### Calculated electron affinity, band gap, energy above the bulk and ionisation energy for single layers

This table holds calculated electron affinity, band gap, energy above the bulk and ionisation energy for 14 single layers. The calculations used rev-vdW-DF2 and were run in Quantum ESPRESSO 7.5.

| crystal | electron affinity (eV) | band gap (eV) | energy above the bulk (J/m²) | ionisation energy (eV) |
|---|---|---|---|---|
| P | 4.4 | 1.980 | 0.3 | 6.363 |
| HfS2 | 6.0 | 1.083 | 0.3 | 7.089 |
| CoIrCl6 | 5.4 | 1.105 | 0.2 | 6.507 |
| Ga2Se5 | 4.2 | 1.399 | 0.3 | 5.550 |
| CdSnCl4 | 4.0 | 2.993 | 0.2 | 6.965 |
| La2GeI2 | 4.6 | 0.391 | 0.2 | 5.010 |
| Hf4TiSnS12 | 6.1 | 0.464 | 0.3 | 6.523 |
| InB2N3 | 2.4 | 3.011 | 0.4 | 5.421 |
| PdS2 | 4.5 | 1.283 | 0.4 | 5.782 |
| La2GeBr2 | 4.5 | 0.411 | 0.2 | 4.883 |
| CdH2O2 | 2.5 | 2.139 | 0.5 | 4.638 |
| SnPS3 | 4.3 | 1.700 | 0.2 | 5.979 |
| Sn2SbS2I3 | 4.5 | 1.149 | 0.3 | 5.666 |
| Si3H | 3.9 | 0.878 | 0.2 | 4.818 |

In this set, Hf4TiSnS12 has the largest electron affinity and InB2N3 the smallest electron affinity, with values of 6.1 eV and 2.4 eV. Crystals with a larger band gap mostly have a smaller electron affinity. Against this trend, P has an electron affinity of 4.4 eV, which is larger than the 3.9 eV of Si3H, although its band gap of 1.980 eV is larger than the 0.878 eV of Si3H. Comparing HfS2 with La2GeBr2 gives another exception, since for HfS2 a larger band gap (1.083 eV against 0.411 eV) comes together with an electron affinity that is larger (6.0 eV against 4.5 eV). I split the table into the 5 crystals that contain sulfur and the others. The mean electron affinity is 5.1 eV in the first group and 4.0 eV in the second. A pair with almost equal band gap is CdSnCl4 and InB2N3, at 2.993 eV and 3.011 eV. Their electron affinity differs clearly, at 4.0 eV and 2.4 eV.